Films with (010) faces: band gap, ionisation energy and electron affinity

Using PBE as implemented in CP2K 2026.2, the band gap, ionisation energy and electron affinity were calculated for 7 films with (010) faces. The results are shown below. A relaxation with PBEsol preceded these calculations and provided the crystal structures.

\begin{tabular}{lrrrrr}
\hline
crystal & crystal structure & film & band gap (eV) & ionisation energy (eV) & electron affinity (eV) \\
\hline
Li4BrCl3(010) & C2/m & 9.1 Å & 4.7 & 6.522 & 1.78 \\
SiGeO4(010) & P2\_1/c & 8.6 Å & 3.0 & 8.600 & 5.60 \\
V2CdO6(010) & C2/m & 3.5 Å & 2.5 & 7.631 & 5.14 \\
ZrO2(010) & P2\_1/c & 7.8 Å & 2.2 & 3.673 & 1.48 \\
YSc3InN5(010) & Imm2 & 4.6 Å & 1.1 & 3.680 & 2.62 \\
Si3GeF(010) & – & 13 Å, H-capped, F at the surface & 0.6 & 7.042 & 6.40 \\
Ge2SiN4(010) & P2\_1/m & 4.6 Å & 0.5 & 5.962 & 5.46 \\
\hline
\end{tabular}

If we order the crystals by electron affinity, the ionisation energy mostly increases along the list as well. Not every pair follows this. Although YSc3InN5(010) has a larger electron affinity than Li4BrCl3(010) (2.62 eV against 1.78 eV), its ionisation energy is lower (3.680 eV against 6.522 eV). Averaged over the 3 crystals that contain germanium, the ionisation energy is 7.201 eV, against 5.377 eV for the remaining crystals.